Table of degree of spin polarisation near the Fermi level and maximum atomic spin moment, crystals that contain tin

The table lists the degree of spin polarisation near the Fermi level and maximum atomic spin moment of 9 crystals that contain tin, calculated with revTPSS in VASP. All structures had been relaxed with PBE prior to the calculations.

```
crystal      structure  degree of spin polarisation (%)  max. spin moment of an atom (μB)
Ta3Mn3Sn2        P-6m2                               13                               2.0
MnFe5Ge2Sn2         Cm                                4                               2.3
Cr3Fe3Sn2        P-6m2                               25                               2.3
Sc3Mn3Sn2        P-6m2                               40                               3.4
VInSnC            P3m1                               38                               0.7
Zr3Mn3Sn2        P-6m2                                2                               3.4
CoCu2Sn         P4/mmm                                6                               0.5
FeCo2SnC        P4/mmm                               12                               1.5
CaRu2SnO6          R32                               54                               0.9
```

The degree of spin polarisation near the Fermi level and the maximum atomic spin moment show no consistent connection here. Averaged over the 4 crystals that contain manganese, the maximum atomic spin moment is 2.8 μB. Averaged over the others, it is 1.2 μB.